# Calculated band gaps of crystals of space group P2_1/c

The values below are band gaps of 10 crystals of space group P2_1/c, computed with HSE06@PBE as implemented in GPAW. A prior relaxation with r2SCAN provided the crystal structures for these calculations. The mean atomic mass requires no calculation beyond the formula itself.

```
crystal	mean atomic mass (u)	band gap (eV)
NaTeHO4	30.80	4.25
IrAs2	114.02	1.29
LaYAl2O6	37.78	5.03
NbSbO4	46.44	3.71
HfSe2	112.14	1.39
LuYAl2O6	41.38	4.66
Sn2O3	57.08	1.98
I2O5	47.69	4.04
Ca2ZrSnS6	48.25	1.58
HgP4	64.90	1.20
```

The largest band gap in the table belongs to LaYAl2O6 (5.03 eV), the smallest to HgP4 (1.20 eV). Crystals with a larger band gap mostly have a lower mean atomic mass, though not without exception. IrAs2 has a larger band gap than HgP4 (1.29 eV against 1.20 eV), yet its mean atomic mass is higher: 114.02 u against 64.90 u. The 6 crystals that contain oxygen have a mean band gap of 3.95 eV, the others a mean of 1.36 eV.

The results say nothing about whether all of these crystals can be made, and some of them exist only on paper.